Using r2SCAN calculations run in GPAW 26.7.0, the densities were determined for 11 crystals of space group R-3m that contain rhodium. The results are shown below. The mean atomic mass given in the table is not a calculated result but follows directly from the chemical formula.

```
crystal	mean atomic mass (u)	density (g/cm³)
PtRh	149.00	16.841
Rh3Ge2Se2	87.42	8.464
RhRu	101.99	12.323
CuRhO2	49.61	6.934
Rh3Si2Se2	74.69	7.603
Al4Ni2Rh	46.89	5.747
Rh3Pb2Se2	125.87	10.361
RhAgO2	60.69	8.393
Rh3Pb2Te2	139.76	10.511
NaRhO2	39.47	6.016
Rh3Pb2S2	112.46	9.755
```

- The two ends of the range in density are marked by PtRh, with 16.841 g/cm³, and by Al4Ni2Rh, with 5.747 g/cm³.
- The density and the mean atomic mass broadly rise together. Where the density is higher, the mean atomic mass is usually higher too.
- Comparing RhRu with Rh3Pb2Se2 shows a departure from the tendency: RhRu has the higher density (12.323 g/cm³ versus 10.361 g/cm³) but the lower mean atomic mass (101.99 u versus 125.87 u).
- Although the atoms of Rh3Pb2Se2 are heavier than those of RhRu, Rh3Pb2Se2 is the less dense of the two. This is because its volume per atom is larger, 20.2 Å³ compared with 13.7 Å³, and density is mean atomic mass divided by volume per atom.
- Averaged over the 3 crystals that contain oxygen, the density is 7.114 g/cm³, compared with 10.201 g/cm³ for the others.
- The density increases monotonically along Rh3Pb2S2 9.755 g/cm³, Rh3Pb2Se2 10.361 g/cm³, Rh3Pb2Te2 10.511 g/cm³, in which one element is replaced by the next heavier member of its group.